The table lists gap between filled and empty levels and change in volume per atom for 10 sulfur-doped crystals. All values were calculated with r2SCAN in VASP.

| crystal | crystal structure | defect | gap between filled and empty levels (eV) | change in volume (%) |
|---|---|---|---|---|
| Al5GaAs6 | Cm | S-doped, cell of 36 atoms | 0.00 | -0.096 |
| Sr3SiO | Pnma | S-doped, cell of 40 atoms | 0.84 | 4.066 |
| Li3PO4 | Pmn2_1 | S-doped, cell of 32 atoms | 5.63 | 5.771 |
| Hg4Te3Se | P-43m | S-doped, cell of 32 atoms | 0.00 | -0.716 |
| PdTe2 | Pa-3 | S-doped, cell of 24 atoms | 0.00 | -1.583 |
| Mg3MoN4 | Pmn2_1 | S-doped, cell of 32 atoms | 0.58 | 3.926 |
| SrBrF | P4/nmm | S-doped, cell of 24 atoms | 1.33 | -0.116 |
| SiC | zinc blende | S-doped, cell of 54 atoms | 0.03 | 1.722 |
| AlGa2AsP2 | P3m1 | S-doped, cell of 24 atoms | 0.00 | 0.794 |
| Ga3SbAs2 | P3m1 | S-doped, cell of 36 atoms | 0.00 | -0.749 |

There is a tendency here. Crystals with a larger gap between filled and empty levels usually have a larger change in volume per atom. S-doped SrBrF goes against this: its gap between filled and empty levels is larger than that of S-doped SiC (1.33 eV against 0.03 eV), yet its change in volume per atom is smaller (-0.116 % against 1.722 %).